Summary of calculated density of states near the Fermi level and net spin moment per atom in films with (001) faces

This table covers 7 films with (001) faces. The density of states near the Fermi level and net spin moment per atom shown for each were computed with LDA, and the runs were done in Quantum ESPRESSO 7.5. Structure relaxation had been done separately, with PBE.

| crystal | film | DOS within 0.2 eV of the Fermi level (states/eV per atom) | net moment per atom (μB) |
|---|---|---|---|
| HfWMoSi6(001) | 10 Å, Hf at the surface | 0.527 | 0.000 |
| Co2Ni3H5(001) | 9 Å, Co at the surface | 0.836 | 0.323 |
| Ni2Pt3(001) | 10 Å, Ni at the surface | 1.737 | 0.555 |
| Mn3Cu2O5(001) | 11 Å, Cu at the surface | 0.438 | 1.297 |
| Fe5Ru2(001) | 10 Å, Ru at the surface | 1.096 | 1.788 |
| MnO(001) | 11 Å, Mn at the surface | 0.469 | 2.368 |
| Fe(001) | 10 Å, Fe at the surface | 1.230 | 2.521 |

The density of states near the Fermi level is highest for Ni2Pt3(001), with 1.737 states/eV per atom, and lowest for Mn3Cu2O5(001), with 0.438 states/eV per atom. The density of states near the Fermi level and the net spin moment per atom do not show any clear connection across these crystals.